Below are 16 crystals that contain scandium, each with its band gap, density and formation energy as calculated with LDA in Quantum ESPRESSO 7.5.

| crystal | structure | band gap (eV) | density (g/cm³) | formation energy (eV/atom) |
|---|---|---|---|---|
| ScHfCo4Si4 | Cmmm | 0.000 | 7.453 | -0.873 |
| YScN2 | R-3m | 0.000 | 5.416 | -2.159 |
| Sc3Ni2Pt | P-3m1 | 0.000 | 8.022 | -0.773 |
| ScSb | rock salt | 0.000 | 5.855 | -1.030 |
| Sc3AuN | Pm-3m | 0.000 | 7.204 | -1.357 |
| Y2Sc3N5 | R-3m | 0.000 | 5.256 | -2.185 |
| ScInAu2 | Heusler | 0.000 | 12.736 | -0.698 |
| ScN | rock salt | 0.000 | 4.510 | -2.339 |
| Sc2Te3 | R-3m | 0.000 | 5.729 | -1.196 |
| ScCoTeSe | P3m1 | 0.000 | 7.172 | -0.809 |
| ScZr2B6 | R-3m | 0.000 | 5.505 | -1.045 |
| Sc2Ru2AsP | P-6 | 0.000 | 7.389 | -1.120 |
| ScCd | CsCl type | 0.000 | 6.456 | -0.360 |
| YSc2AlN4 | I-4m2 | 0.244 | 4.849 | -1.870 |
| ScAlN2 | Pmmn | 0.755 | 4.338 | -1.884 |
| Sc3BN4 | P3m1 | 2.182 | 3.499 | -1.452 |

Crystals with a higher density mostly have a higher formation energy too. ScHfCo4Si4 and ScCd go against this. ScHfCo4Si4 has the higher density, 7.453 g/cm³ to 6.456 g/cm³, while its formation energy of -0.873 eV/atom is lower than the -0.360 eV/atom of ScCd.

Measured band gaps are usually larger than those calculated with LDA.